## Crystals of space group Cm that contain nitrogen: volume per atom, formation energy and density

Calculations with MACE-MPA-0 in MACE gave the volume per atom, formation energy and density shown here for 9 crystals of space group Cm that contain nitrogen. Whether each of these crystals can be synthesized is not established by these calculations, and some are known only as hypothetical structures.

<table>
<tr><th>crystal</th><th>volume per atom (Å³)</th><th>formation energy (eV/atom)</th><th>density (g/cm³)</th></tr>
<tr><td>Y2ScBN4</td><td>17.6</td><td>-1.3146</td><td>3.4</td></tr>
<tr><td>ZrSiN2O</td><td>14.8</td><td>-1.7232</td><td>3.7</td></tr>
<tr><td>Sc3AlGa2N6</td><td>12.8</td><td>-1.2197</td><td>4.2</td></tr>
<tr><td>Al4GaInN6</td><td>11.6</td><td>-1.0261</td><td>4.5</td></tr>
<tr><td>Sc4AlInN6</td><td>11.2</td><td>-1.4136</td><td>5.0</td></tr>
<tr><td>Al2In3As3N2</td><td>20.2</td><td>-0.2961</td><td>5.4</td></tr>
<tr><td>ScGa3In2N6</td><td>13.6</td><td>-0.4812</td><td>5.8</td></tr>
<tr><td>AlIn5N6</td><td>15.1</td><td>-0.1650</td><td>6.3</td></tr>
<tr><td>GaInN2</td><td>13.8</td><td>-0.2061</td><td>6.4</td></tr>
</table>

The density is highest for GaInN2 (6.4 g/cm³) and lowest for Y2ScBN4 (3.4 g/cm³). The table shows a tendency for the formation energy to be higher in crystals whose density is higher.

The tendency does not hold in every case. Compare Sc4AlInN6 and Sc3AlGa2N6: the former has the higher density (5.0 g/cm³ against 4.2 g/cm³), but its formation energy is lower (-1.4136 eV/atom against -1.2197 eV/atom). Among the 6 crystals that contain indium, the density averages 5.6 g/cm³. The other crystals average 3.8 g/cm³.